The table below lists the formation energy and net spin moment per atom outside the frozen 4f shells of 10 crystals that contain cobalt, calculated with PBE in VASP. No calculation is involved in the mean atomic mass, which is fixed by the chemical formula.

| crystal | mean atomic mass (u) | formation energy (eV/atom) | net moment per atom, without frozen 4f (μB) |
|---|---|---|---|
| Pr2Ga2Co15 (R-3m) | 68.70 | −0.064 | 1.1 |
| Nd2Co14Sn3 (R3m) | 77.35 | −0.087 | 1.0 |
| DyFe2Co2B (Cmm2) | 67.14 | −0.295 | 0.9 |
| TbEr2Co13C2 (P6/mmm) | 71.31 | −0.148 | 0.7 |
| ErIn6Co4 (I-42m) | 99.26 | −0.068 | 0.4 |
| Sm2Mn2CoSi5 (Ibam) | 61.00 | −0.584 | 0.2 |
| PrTl4CoRh (Pnma) | 160.04 | 0.004 | 0.0 |
| ErCoSn (Pnma) | 114.97 | −0.487 | 0.0 |
| Sm2DyCo2P2 (Pbcm) | 91.86 | −0.843 | 0.0 |
| Sm6AlCo2 (Immm) | 116.33 | −0.179 | 0.0 |

The 3 crystals that contain samarium have a mean net spin moment per atom outside the frozen 4f shells of 0.1 μB, compared with 0.6 μB for the remaining ones. In general, the mean atomic mass is lower where the net spin moment per atom outside the frozen 4f shells is larger. A counterexample is provided by Nd2Co14Sn3 and Sm2Mn2CoSi5. The former has the larger net spin moment per atom outside the frozen 4f shells, 1.0 μB as opposed to 0.2 μB, but the higher mean atomic mass, 77.35 u as opposed to 61.00 u.